Given below are band gap and maximum atomic spin moment of 6 crystals that contain oxygen, as calculated with LDA using FLEUR MaX-R8.1.

| crystal | structure | band gap (eV) | max. spin moment of an atom (μB) |
|---|---|---|---|
| Gd2SO2 | P-3m1 | 1.80 | 6.9 |
| GdYO3 | P3m1 | 3.18 | 6.9 |
| Gd2O3 | P-3m1 | 2.83 | 6.9 |
| Nd2CuO4 | I4/mmm | 0.00 | 2.8 |
| CoNiO2 | Pmmm | 0.00 | 2.2 |
| Fe2CO | R-3m | 0.00 | 1.7 |

A tendency is seen: as the maximum atomic spin moment rises, the band gap mostly rises with it. The 3 crystals that contain gadolinium have a mean maximum atomic spin moment of 6.9 μB, the others a mean of 2.2 μB.